# Sheets that contain tin, calculated energy above the bulk, band gap and mean nearest-neighbour distance

Below are energy above the bulk, band gap and mean nearest-neighbour distance of 11 sheets that contain tin. We calculated them with the unnamed plane-wave code at the PBE+D3(BJ) level.

| crystal | form | energy above the bulk (J/m²) | band gap (eV) | mean nearest-neighbour distance (Å) |
|---|---|---|---|---|
| HfSn2SeS5 | single layer | 0.329 | 0.6 | 2.57 |
| ZnSn2O3 | single layer | 0.343 | 2.3 | 2.10 |
| Ge2SnSe3S3 | single layer | 0.351 | 0.4 | 2.51 |
| MgSn2O3 | single layer | 0.356 | 2.1 | 2.12 |
| ZrSnS4 | 2 layers | 0.371 | 0.2 | 2.56 |
| Sn3Se5S | 4 layers | 0.375 | 0.6 | 2.68 |
| Zr3SnS8 | 3 layers | 0.406 | 0.0 | 2.57 |
| PtSnS4 | 3 layers | 0.442 | 1.1 | 2.43 |
| TiSnSe4 | 4 layers | 0.458 | 0.0 | 2.59 |
| TaSnSe4 | 2 layers | 0.461 | 0.0 | 2.61 |
| ZrTi2SnTe8 | 3 layers | 0.555 | 0.0 | 2.79 |

Crystals with a higher energy above the bulk mostly have a smaller band gap. An example against the trend: PtSnS4 has an energy above the bulk of 0.442 J/m², Ge2SnSe3S3 one of 0.351 J/m². The band gap of PtSnS4 is 1.1 eV, which is larger than 0.4 eV for Ge2SnSe3S3. ZrTi2SnTe8 has the highest energy above the bulk here (0.555 J/m²). HfSn2SeS5 has the lowest (0.329 J/m²).